# Results for crystals of space group C2: formation energy and mean nearest-neighbour distance

Using GPAW 26.7.0 with PBEsol, I calculated the formation energy and mean nearest-neighbour distance of 9 crystals of space group C2, and these are the values.

\begin{tabular}{lrr}
\hline
crystal & formation energy (eV/atom) & mean nearest-neighbour distance (Å) \\
\hline
TiSi2SnO8 & -2.460 & 1.6762 \\
MgZn3Si4O12 & -2.389 & 1.7072 \\
CdGe2SnO7 & -1.599 & 1.8317 \\
Zr3Hf3O2 & -1.457 & 2.2363 \\
Li2Al2SeS3 & -1.222 & 2.3223 \\
SiSnSe4 & -0.246 & 2.3545 \\
AlGaInSbAs2 & -0.226 & 2.5380 \\
Ta4As3P & -0.700 & 2.5604 \\
Ta3Si2Ge4 & -0.395 & 2.6140 \\
\hline
\end{tabular}

Crystals with a higher formation energy mostly have a larger mean nearest-neighbour distance as well. An exception to this tendency: SiSnSe4 has a formation energy of -0.246 eV/atom, above the -0.700 eV/atom of Ta4As3P, but its mean nearest-neighbour distance (2.3545 Å) is smaller than that of Ta4As3P (2.5604 Å).